The formation energy, transverse speed of sound and shear modulus of crystals of 5 elements compared

For this exercise we take 11 crystals of 5 elements and tabulate their formation energy, transverse speed of sound and shear modulus, values that were calculated with PET-OMat-S using UPET 0.3.1.

| crystal | formation energy (eV/atom) | transverse speed of sound (km/s) | shear modulus (GPa) |
|---|---|---|---|
| Mn2CoCuGeSn (P3m1) | −0.0026 | 1.9 | 28.3 |
| Zn3Si2GeC3S3 (P31m) | −0.1001 | 4.1 | 73.2 |
| MgMn6Al2GaAs3 (P-6m2) | −0.1943 | 3.4 | 70.3 |
| AlGa2In3As3P3 (P31m) | −0.2736 | 2.6 | 31.9 |
| Al3InCu2Au2Te8 (C2) | −0.3020 | 1.8 | 18.6 |
| Sr2MgCd3Bi2Sb2 (Cm) | −0.4817 | 1.6 | 15.0 |
| ZnCd4Te2Se2S (Cm) | −0.5539 | 1.8 | 16.6 |
| Hf2TaNbWC5 (Cm) | −0.6348 | 3.7 | 175.2 |
| Mg3Si2Ge2SnN8 (P1) | −0.6646 | 4.3 | 78.2 |
| Al8CoNiPt2Ru4 (I4/mmm) | −0.7788 | 3.3 | 96.1 |
| Ba4Zn2Bi2AsP (Cm) | −0.7859 | 1.6 | 15.2 |

The transverse speed of sound and the shear modulus tend to rise together: where the transverse speed of sound is higher, the shear modulus is usually higher too. A case that runs against it is Zn3Si2GeC3S3, whose transverse speed of sound of 4.1 km/s exceeds the 3.3 km/s of Al8CoNiPt2Ru4, while its shear modulus of 73.2 GPa is lower than the value for Al8CoNiPt2Ru4, 96.1 GPa. Likewise, Mg3Si2Ge2SnN8 has a higher transverse speed of sound than Hf2TaNbWC5 (4.3 km/s versus 3.7 km/s), but its shear modulus is lower, with 78.2 GPa for Mg3Si2Ge2SnN8 compared with 175.2 GPa for Hf2TaNbWC5. Of all the crystals in the table, Hf2TaNbWC5 has the highest shear modulus, 175.2 GPa, and Sr2MgCd3Bi2Sb2 the lowest, 15.0 GPa.